Here are 11 crystals of space group Pa-3 with their minimum optical phonon frequency, maximum zone-centre phonon frequency without LO shift and elastic constant C11. The values were calculated with PBEsol, using VASP.

| crystal | min. optical phonon at Γ (cm⁻¹) | max. phonon at Γ, no LO shift (cm⁻¹) | C11 (GPa) |
|---|---|---|---|
| SiO2 | 321.5 | 806.5 | 659.31 |
| GeO2 | 176.0 | 684.6 | 457.66 |
| PtP2 | 126.1 | 496.1 | 430.86 |
| AlP | 113.1 | 424.9 | 148.62 |
| NiAs2 | 103.3 | 279.5 | 272.01 |
| RuTe2 | 101.1 | 235.0 | 275.72 |
| NiSe2 | 96.6 | 222.0 | 180.16 |
| SnO2 | 93.4 | 630.4 | 343.68 |
| GaP | 84.6 | 369.5 | 156.79 |
| PdSe2 | 62.3 | 197.4 | 124.39 |
| PbO2 | -40.1 | 535.1 | 215.33 |

- The elastic constant C11 is highest for SiO2 (659.31 GPa) and lowest for PdSe2 (124.39 GPa).
- The maximum zone-centre phonon frequency without LO shift and the elastic constant C11 mostly move together in this table, with a higher maximum zone-centre phonon frequency without LO shift usually meaning a higher elastic constant C11.
- Compare AlP with RuTe2: the maximum zone-centre phonon frequency without LO shift is 424.9 cm⁻¹ for AlP and 235.0 cm⁻¹ for RuTe2, so AlP has the higher maximum zone-centre phonon frequency without LO shift. Even so, its elastic constant C11 of 148.62 GPa is lower than the 275.72 GPa of RuTe2.
- The 4 crystals that contain oxygen have a mean elastic constant C11 of 419.00 GPa, the others one of 226.94 GPa.

When you read the phonon frequencies below, look out for negative values. They stand for imaginary frequencies, and they tell us that the structure is not stable as it is.